**Results for chlorine vacancies: outward shift of the neighbours and defect formation energy**

This table collects outward shift of the neighbours and defect formation energy for 13 chlorine vacancies, all obtained from MACE-MPA-0 calculations in MACE.

```
crystal,crystal structure,defect,mean outward shift of neighbours (Å),defect formation energy (eV)
SrCl2,fluorite,"Cl vacancy, cell of 23 atoms",0.10,-0.739
CsCl,rock salt,"Cl vacancy, cell of 31 atoms",0.11,-0.156
Cs2CoNiCl6,P-3m1,"Cl vacancy, cell of 29 atoms",0.20,1.688
K3Mn2Cl7,I4/mmm,"Cl vacancy (site 3 of 3), cell of 23 atoms",0.28,2.415
ThCl4,I4_1/amd,"Cl vacancy, cell of 29 atoms",-0.29,2.567
PbCl2,fluorite,"Cl vacancy, cell of 23 atoms",0.11,2.573
Mg2CdPI2Cl,P4/mmm,"Cl vacancy, cell of 27 atoms",0.37,2.648
CdCl2,–,"Cl vacancy, sheet, cell of 35 atoms",0.25,2.677
NaMnCl3,R-3,"Cl vacancy, cell of 29 atoms",0.36,2.839
YClO,P4/nmm,"Cl vacancy, cell of 23 atoms",-0.06,2.971
Li6MgCl8,Fm-3m,"Cl vacancy (6-fold site), cell of 29 atoms",0.19,3.382
BaCl2,Pnma,"Cl vacancy (12-fold site), cell of 23 atoms",-0.06,3.780
Ca3PCl3,Pm-3m,"Cl vacancy, cell of 27 atoms",0.12,4.256
```

For these crystals, the defect formation energy is not a useful indicator of the outward shift of the neighbours. The Cl vacancy in ThCl4 and the Cl vacancy in PbCl2 have nearly the same defect formation energy (2.567 eV and 2.573 eV) but clearly different outward shifts of the neighbours (-0.29 Å and 0.11 Å).